Calculated values of Young's modulus and elastic constant C33 are given below for 6 crystals of three elements. All were obtained with MACE-MPA-0 in MACE 0.3.16.

```
crystal,Young's modulus (GPa),C33 (GPa)
Na6CS (P-6m2),14,26.1
InTlTe2 (I4/mcm),26,56.7
LaGdSi4 (I-4m2),108,147.2
Au6PdPt (P4/mmm),91,176.1
CoNiGe4 (P4/nmm),108,185.4
Ta4WMo5 (P4/mmm),255,500.3
```

At the ends of the range of the Young's modulus stand Ta4WMo5 (255 GPa) and Na6CS (14 GPa). A general tendency is seen: as the Young's modulus becomes higher, the elastic constant C33 mostly becomes higher too. One departure from this is found for LaGdSi4 compared with Au6PdPt. The Young's modulus is higher for LaGdSi4 (108 GPa against 91 GPa), but the elastic constant C33 is lower (147.2 GPa against 176.1 GPa).